The table below lists the change in volume per atom, distance to the site's neighbours and density of states near the Fermi level of 8 point defects in crystals that contain tungsten. All values were calculated with PBE in the unnamed plane-wave code.

| crystal | crystal structure | defect | change in volume (%) | mean distance to neighbours (Å) | DOS within 0.4 eV of the Fermi level (states/eV per atom) |
|---|---|---|---|---|---|
| HfWO4 | P-1 | 25% Nb | 0.499 | 2.1147 | 0.474 |
| W2MoN3 | P3m1 | 6.25% Zr | 1.279 | 2.1945 | 0.666 |
| IrWO4 | I4_1md | 25% Sb | 3.733 | 2.1951 | 0.481 |
| TaWN2 | Pmm2 | 16.7% C | 0.320 | 2.2091 | 0.315 |
| WMoN2 | P3m1 | O-doped, cell of 32 atoms | 0.430 | 2.2475 | 0.445 |
| Ni3W4 | Fmm2 | 12.5% Mn | −2.338 | 2.7156 | 0.889 |
| W | bcc | Ti-doped, cell of 32 atoms | −0.096 | 2.7640 | 0.441 |
| TaW2 | Fmmm | 6.25% Nb, −1.2% biaxial strain in the (001) plane | 0.202 | 2.9668 | 0.537 |

Looking down the table, you will see that a smaller change in volume per atom mostly comes with a larger distance to the site's neighbours, although not in every case. There are exceptions, IrWO4 with 25% Sb among them. Its distance to the site's neighbours (2.1951 Å) is larger than that of HfWO4 with 25% Nb (2.1147 Å), while its change in volume per atom (3.733 %) is larger than that of HfWO4 with 25% Nb (0.499 %).

Averaged over the 3 crystals that contain nitrogen, the distance to the site's neighbours is 2.2170 Å, compared with 2.5512 Å for the rest. Although the distance to the site's neighbours of W2MoN3 with 6.25% Zr (2.1945 Å) nearly matches that of IrWO4 with 25% Sb (2.1951 Å), the change in volume per atom of W2MoN3 with 6.25% Zr is 1.279 %, well away from the 3.733 % of IrWO4 with 25% Sb. The largest distance to the site's neighbours in the table belongs to TaW2 with 6.25% Nb, at 2.9668 Å. At the other end, HfWO4 with 25% Nb has the smallest distance to the site's neighbours, at 2.1147 Å.